Below are calculated basal-plane Drude plasma energy and formation energy for 12 crystals of space group I4/mmm. Method: PBE, program: VASP.

\begin{tabular}{lrr}
\hline
crystal & basal-plane Drude plasma energy (eV) & formation energy (eV/atom) \\
\hline
TiW2 & 6.8 & -0.0445 \\
LuPd2 & 4.3 & -0.7801 \\
HfAl3 & 4.9 & -0.3999 \\
LaNi2P2 & 3.7 & -1.0127 \\
TlNi2S2 & 4.4 & -0.3303 \\
Zr2Cd & 4.1 & -0.1227 \\
CuAuSn & 7.6 & -0.1020 \\
KNi2Se2 & 3.5 & -0.5248 \\
Al3Cu & 10.6 & -0.0465 \\
Li2Mg & 7.1 & -0.0460 \\
TiTaAl2 & 4.8 & -0.3335 \\
RhRu4 & 8.7 & 0.0718 \\
\hline
\end{tabular}

As a rule, though with exceptions, the formation energy is higher where the basal-plane Drude plasma energy is higher. This does not hold for HfAl3 and Zr2Cd, though: the basal-plane Drude plasma energy of HfAl3 is higher (4.9 eV compared with 4.1 eV), yet its formation energy is lower than that of Zr2Cd (-0.3999 eV/atom compared with -0.1227 eV/atom). CuAuSn and TiW2 are another exception: CuAuSn has the higher basal-plane Drude plasma energy (7.6 eV against 6.8 eV), yet its formation energy is lower (-0.1020 eV/atom against -0.0445 eV/atom). The highest formation energy belongs to RhRu4 (0.0718 eV/atom), the lowest to LaNi2P2 (-1.0127 eV/atom). 3 of the crystals contain nickel. Their formation energy averages -0.6226 eV/atom, while the others come to -0.2004 eV/atom.